Films that contain magnesium compared by mean nearest-neighbour distance and surface energy

For 11 films that contain magnesium, the mean nearest-neighbour distance and surface energy below were calculated with PET-OMat-S in UPET 0.3.1.

\begin{tabular}{lrrrr}
\hline
crystal & crystal structure & film & mean nearest-neighbour distance (Å) & surface energy (J/m²) \\
\hline
KMgBi(100) & P4/nmm & 9.7 Å & 3.15 & 0.345 \\
Mg3Sn(0001) & P6\_3/mmc & 15.6 Å & 3.13 & 0.494 \\
MgTe(10-10) & P6\_3mc & 11.8 Å & 2.75 & 0.367 \\
Mg4Te3Se(010) & Cm & 9.0 Å & 2.67 & 0.279 \\
MgZnTe2(110) & Pmc2\_1 & 3.9 Å & 2.65 & 0.212 \\
Mg2Ge(311) & antifluorite & 5.8 Å & 2.58 & 1.006 \\
MgCo2(10-10) & P6\_3/mmc & 12.3 Å & 2.48 & 1.572 \\
Mg4CdO5(010) & Immm & 6.5 Å & 2.15 & 0.685 \\
MgZnO2(11-20) & R-3m & 9.1 Å & 2.06 & 1.686 \\
MgCuO3(0001) & R-3 & 13.7 Å & 1.94 & 0.729 \\
Mg2SiSnN4(100) & I-4 & 4.7 Å & 1.91 & 1.509 \\
\hline
\end{tabular}

- Surface energy and mean nearest-neighbour distance mostly move in opposite directions here.
- One exception: Mg3Sn(0001) has a higher surface energy than MgZnTe2(110) (0.494 J/m² against 0.212 J/m²), while its mean nearest-neighbour distance is larger (3.13 Å against 2.65 Å).
- The surface energy ranges from 0.212 J/m² for MgZnTe2(110) to 1.686 J/m² for MgZnO2(11-20).